For 9 crystals of three elements I calculated the density and volume per atom with PBE, using VASP 6.6.1, and collected the results in the table below. Unlike the other columns, the mean atomic mass is simply worked out from the formula.

| crystal | structure | density (g/cm³) | volume per atom (Å³) | mean atomic mass (u) |
|---|---|---|---|---|
| Ga3InN4 | P3m1 | 6.16 | 12.80 | 47.5 |
| InNiF | P4/nmm | 7.49 | 14.23 | 64.2 |
| TbOsB | P4/nmm | 10.98 | 18.15 | 120.0 |
| HfTi2S4 | P-1 | 5.25 | 18.17 | 57.5 |
| Ge3BiN | Pm-3m | 7.55 | 19.38 | 88.2 |
| In3AgO4 | P-43m | 5.39 | 19.88 | 64.5 |
| GaSeF | P4/mmm | 4.22 | 22.01 | 55.9 |
| TlPdCl3 | cubic perovskite | 4.51 | 30.71 | 83.4 |
| BSb2As3 | P6/mmm | 3.68 | 36.00 | 79.8 |

The largest volume per atom in the table belongs to BSb2As3 (36.00 Å³). The smallest belongs to Ga3InN4 (12.80 Å³). Looking down the columns, crystals with a larger volume per atom usually show a lower density. TbOsB and Ga3InN4 go against the trend. The volume per atom is larger for TbOsB (18.15 Å³ versus 12.80 Å³), but the density of TbOsB (10.98 g/cm³) is higher than that of Ga3InN4 (6.16 g/cm³). Compared with Ga3InN4, the crystal TbOsB has more volume per atom but also heavier atoms, 120.0 u against 47.5 u on average. Since density is mean atomic mass over volume per atom, the heavier atoms make TbOsB the denser one. Averaged over the 3 crystals that contain indium, the volume per atom comes to 15.64 Å³, compared with 24.07 Å³ for the remaining ones.

With PBE, expect volumes a bit larger than measured and, as a consequence, densities a bit too low.